**Calculated electron affinity, ionisation energy and minimum direct gap for films with (010) faces**

The electron affinity, ionisation energy and minimum direct gap given below for 11 films with (010) faces come from calculations with r2SCAN+D4 in VASP. The crystal structures had been relaxed beforehand with r2SCAN.

| crystal | crystal structure | film | electron affinity (eV) | ionisation energy (eV) | minimum direct gap (eV) |
|---|---|---|---|---|---|
| Al2GaBi3(010) | Imm2 | 20.2 Å | 4.1 | 4.3 | 0.23 |
| Au2O3(010) | Fdd2 | 12.8 Å | 6.3 | 6.7 | 0.49 |
| Ga3Sb2As(010) | Imm2 | 19.0 Å | 4.2 | 4.7 | 0.58 |
| AlIn2SbP2(010) | Imm2 | 10.7 Å | 4.1 | 4.8 | 0.94 |
| CdP2(010) | Pna2_1 | 11.0 Å | 3.8 | 4.9 | 1.09 |
| AlGa2As3(010) | Imm2 | 18.1 Å | 4.2 | 5.3 | 1.65 |
| NaHO(010) | P2_1/m | 5.1 Å | 1.4 | 4.4 | 3.09 |
| LaCO(010) | C2/m | 7.9 Å | 1.5 | 4.7 | 3.37 |
| Si2N2O(010) | Cmc2_1 | 11.1 Å | 3.1 | 6.8 | 3.82 |
| NaHS(010) | P2_1/m | 9.0 Å | 1.8 | 5.7 | 3.89 |
| SrSO3(010) | P2_1/m | 10.5 Å | 1.5 | 6.0 | 4.54 |

The electron affinity and the minimum direct gap broadly move in opposite directions: a larger electron affinity usually comes with a smaller minimum direct gap. A counterexample is NaHS(010), whose electron affinity (1.8 eV) is larger than that of NaHO(010) (1.4 eV) but whose minimum direct gap (3.89 eV) is larger than the value for NaHO(010) (3.09 eV). A further case is Ga3Sb2As(010) compared with Al2GaBi3(010): the electron affinity of Ga3Sb2As(010) is larger (4.2 eV against 4.1 eV), and still its minimum direct gap of 0.58 eV is larger than the 0.23 eV found for Al2GaBi3(010). Across the table, the electron affinity ranges from 1.4 eV for NaHO(010) to 6.3 eV for Au2O3(010).